The following table reports calculated values of the mean nearest-neighbour distances for 9 crystals of four elements, obtained at the PBEsol level in VASP 6.6.1. The mean atomic mass given in the table is not a calculated result but follows directly from the chemical formula.

| crystal | structure | mean atomic mass (u) | mean nearest-neighbour distance (Å) |
|---|---|---|---|
| GeBi2Te2S2 | Imm2 | 115.70 | 2.6606 |
| Ti2CoIrSb2 | P-4m2 | 98.40 | 2.5552 |
| ZnIn2SnP4 | Pmm2 | 67.20 | 2.4486 |
| MgAg2GeS4 | I-42m | 55.11 | 2.3314 |
| Si4GeSn2C | Cm | 54.30 | 2.2001 |
| RbTiCuP2 | P-4m2 | 51.77 | 2.5476 |
| BaNdV2O5 | P4/mmm | 51.49 | 2.0917 |
| ZrHfTi4N6 | Pm | 45.44 | 2.1345 |
| YSc2Ga3N6 | Cm | 39.34 | 2.0749 |

The data suggest that the mean nearest-neighbour distance is generally larger in crystals whose mean atomic mass is higher. A counterexample is provided by MgAg2GeS4, whose mean atomic mass is higher than that of RbTiCuP2 (55.11 u against 51.77 u) while its mean nearest-neighbour distance is smaller (2.3314 Å against 2.5476 Å). At one end of the range of mean nearest-neighbour distances stands GeBi2Te2S2 with 2.6606 Å, at the other YSc2Ga3N6 with 2.0749 Å.